# Calculated values: maximum gap near the Fermi level and maximum atomic spin moment of point defects in crystals that contain silicon

For 15 point defects in crystals that contain silicon, the table gives the maximum gap near the Fermi level and maximum atomic spin moment as calculated with TPSS in VASP 6.6.1. Prior to these calculations, the structures were relaxed with r2SCAN.

| crystal | crystal structure | defect | max. gap near the Fermi level (eV) | max. spin moment of an atom (μB) |
|---|---|---|---|---|
| Al2SiO5 | P-1 | Cd-doped, cell of 32 atoms | 4.6 | 0.21 |
| HfSiO4 | I4_1/amd | 25% Na | 4.5 | 0.42 |
| Si3SnO8 | Immm | Si vacancy (site 1 of 2), cell of 35 atoms | 3.5 | 0.50 |
| SiGeO4 | Cmmm | Ta-doped, cell of 24 atoms | 2.7 | 0.70 |
| Si3N4 | P6_3/m | N vacancy (site 2 of 2), cell of 27 atoms | 2.4 | 0.11 |
| MgSiN2 | Pna2_1 | Mn-doped, cell of 32 atoms | 2.3 | 4.22 |
| Si2N2O | Cmc2_1 | V-doped, cell of 40 atoms | 1.7 | 0.92 |
| ZrSi5N8 | I-4 | N vacancy (next to 3 Si), cell of 27 atoms | 1.1 | 0.20 |
| HfSi5N8 | I-4 | N vacancy (next to 2 Si), cell of 27 atoms | 1.1 | 0.16 |
| Si3SnC4 | P-43m | B-doped, cell of 32 atoms | 0.9 | 0.20 |
| Si5SnN8 | Pm | Se-doped, cell of 28 atoms | 0.8 | 0.28 |
| MgSiAs2 | I-42d | Ge-doped, cell of 32 atoms | 0.6 | 0.28 |
| Si | diamond | Re-doped, cell of 32 atoms | 0.6 | 0.64 |
| SiGe5N8 | Pm | 20% Sb | 0.5 | 0.30 |
| TiSiC2 | R3m | As-doped, cell of 48 atoms | 0.5 | 0.13 |

Averaged over the 5 crystals that contain oxygen, the maximum gap near the Fermi level is 3.4 eV. The remaining crystals average 1.1 eV. In this set, the maximum atomic spin moment does not follow the maximum gap near the Fermi level in any clear way.